Below are calculated values of the volume per atom, formation energy and maximum atomic spin moment for 17 crystals that contain cobalt. The method throughout was PBE, run in VASP.

| crystal | volume per atom (Å³) | formation energy (eV/atom) | max. spin moment of an atom (μB) |
|---|---|---|---|
| Ta7Co3B8 (P6/mmm) | 10.8 | -0.69 | 0.5 |
| Fe2Co2SbAs (F-43m) | 14.9 | -0.03 | 2.9 |
| Ti4Co4Si7 (I4/mmm) | 12.8 | -0.76 | 0.0 |
| FeCo7 (P4/mmm) | 11.0 | 0.02 | 2.6 |
| Fe5Co4Pd (P4/mmm) | 12.0 | -0.04 | 2.9 |
| Nb2Co3Ge (P6_3/mmc) | 13.3 | -0.31 | 0.0 |
| ZrNb2Co9 (I4/mmm) | 12.6 | -0.09 | 1.1 |
| MnFeCo2 (P2/m) | 11.5 | 0.06 | 2.6 |
| Al5CoNiPt2Ru (Amm2) | 13.4 | -0.79 | 0.9 |
| Co4B3 (C2/c) | 8.3 | -0.27 | 0.3 |
| Hf2Co21B6 (Fm-3m) | 10.1 | -0.30 | 1.6 |
| Ga2CoTe4 (P-42m) | 30.3 | -0.18 | 1.9 |
| YCo4P12 (Im-3) | 13.9 | -0.55 | 0.0 |
| In4Co15Ge (P4/mmm) | 12.8 | 0.19 | 1.5 |
| Fe8Co5Pd3 (Cmm2) | 12.5 | 0.01 | 2.9 |
| Sc6InCo2 (Immm) | 20.4 | -0.33 | 0.0 |
| Co3W2Si (P6_3/mmc) | 12.1 | -0.29 | 0.0 |

The largest volume per atom in the table belongs to Ga2CoTe4 (30.3 Å³), and the smallest to Co4B3 (8.3 Å³). In this table there is no clear relation between formation energy and volume per atom. Averaged over the 3 crystals that contain boron, the volume per atom is 9.7 Å³. For the remainder the average is 14.5 Å³.